Elastic constant C12 and lattice parameter a for a set of crystals with the rock-salt structure

Using VASP 6.6.1 with PW91, I obtained elastic constant C12 and lattice parameter a for 8 crystals with the rock-salt structure. These are listed in the table.

| crystal | C12 (GPa) | a (Å) |
|---|---|---|
| GeSe | 8.7 | 5.67 |
| GeS | 12.0 | 5.44 |
| ScN | 106.2 | 4.52 |
| ZrN | 109.8 | 4.60 |
| HfN | 114.4 | 4.54 |
| InN | 115.6 | 4.71 |
| NbN | 142.9 | 4.46 |
| VN | 170.2 | 4.13 |

Crystals with a higher elastic constant C12 mostly have a smaller lattice parameter a. An exception is InN: its elastic constant C12 (115.6 GPa) is higher than that of ScN (106.2 GPa), yet its lattice parameter a (4.71 Å) is larger than that of ScN (4.52 Å). The largest value of elastic constant C12 in this set, 170.2 GPa, is that of VN. The smallest, 8.7 GPa, is that of GeSe.